Table of band gaps for crystals of four elements

Using GPAW and HSE06@PBE, we calculated the band gaps for 16 crystals of four elements, and the table shows the results. The atomic positions and cell shapes come from an earlier relaxation with PBE. The mean atomic mass is simply worked out from the formula, not calculated like the other properties.

\begin{tabular}{lrrr}
\hline
crystal & structure & band gap (eV) & mean atomic mass (u) \\
\hline
Ba2InAgO4 & P4/mmm & 2.5 & 70.17 \\
SnPbTeS & R3m & 0.5 & 121.39 \\
Ba3ZnP2Se & P4/mmm & 1.0 & 88.33 \\
Ba3HfSn2O9 & P-3m1 & 4.0 & 64.79 \\
Si2GeSnO8 & Immm & 4.0 & 31.29 \\
CaSnB2O6 & R-3 & 5.5 & 27.64 \\
Cd12TeSe9S2 & Cm & 1.4 & 93.81 \\
Ag6BiSbSe6 & R3 & 1.4 & 103.70 \\
KNaSiAs2 & Ima2 & 1.6 & 48.00 \\
CsRb3ICl3 & Pm-3m & 5.4 & 77.82 \\
Na3LiBrCl3 & Imm2 & 5.6 & 32.77 \\
Na2TaNbO6 & C2/c & 5.8 & 41.58 \\
RbLiNb2O6 & R32 & 3.5 & 37.42 \\
Sr2TaGaO6 & C2/m & 5.9 & 52.19 \\
CaMgRh4O8 & F-43m & 2.8 & 43.14 \\
ZrHfSnO6 & P3m1 & 3.8 & 53.82 \\
\hline
\end{tabular}

- Here band gap and mean atomic mass pull in opposite directions. Where the band gap is larger, the mean atomic mass is usually lower.
- Sr2TaGaO6 and Si2GeSnO8 go against this trend. Sr2TaGaO6 has the larger band gap (5.9 eV against 4.0 eV), yet its mean atomic mass is higher, at 52.19 u against 31.29 u.
- Of all the crystals here, Sr2TaGaO6 has the largest band gap (5.9 eV) and SnPbTeS the smallest (0.5 eV).